## Calculated formation energy, density and volume per atom of crystals of space group C2/m

Below are 12 crystals of space group C2/m. Their formation energy, density and volume per atom come from rVV10 calculations run in the unnamed code. The mean atomic mass is read off the formula, so it does not depend on the calculations.

\begin{tabular}{lrrrr}
\hline
crystal & formation energy (eV/atom) & density (g/cm³) & volume per atom (Å³) & mean atomic mass (u) \\
\hline
Bi4Te3S3 & -0.31 & 6.8 & 32.29 & 131 \\
GeSnSb4Te8 & -0.14 & 6.1 & 33.31 & 121 \\
Zr2TiWTe8 & -0.50 & 6.9 & 28.94 & 120 \\
PbP & 0.10 & 7.1 & 27.89 & 119 \\
In4Sb2Te8S & -0.23 & 6.0 & 32.25 & 117 \\
Sb2As4Te8S & -0.04 & 5.8 & 30.23 & 106 \\
As4Te3S3 & -0.04 & 5.0 & 26.09 & 78 \\
Ti2MoSe6 & -0.83 & 5.6 & 21.82 & 74 \\
Nb2PdSe2S4 & -0.86 & 5.1 & 20.90 & 64 \\
TiPtS4 & -0.88 & 5.2 & 19.77 & 62 \\
PdGeS3 & -0.45 & 4.2 & 22.02 & 55 \\
Ga2S5 & -0.47 & 3.2 & 21.98 & 43 \\
\hline
\end{tabular}

- Of the crystals in the table, PbP has the highest formation energy, 0.10 eV/atom, and TiPtS4 the lowest, −0.88 eV/atom.
- On the whole, the formation energy rises with the volume per atom: where the volume per atom is larger, the formation energy tends to be higher too.
- Bi4Te3S3 and PbP go the other way. Although the volume per atom of Bi4Te3S3 is larger (32.29 Å³ versus 27.89 Å³), its formation energy of −0.31 eV/atom is lower than the 0.10 eV/atom found for PbP.
- Averaged over the 3 crystals that contain titanium, the formation energy is −0.74 eV/atom. Over the rest it is −0.27 eV/atom.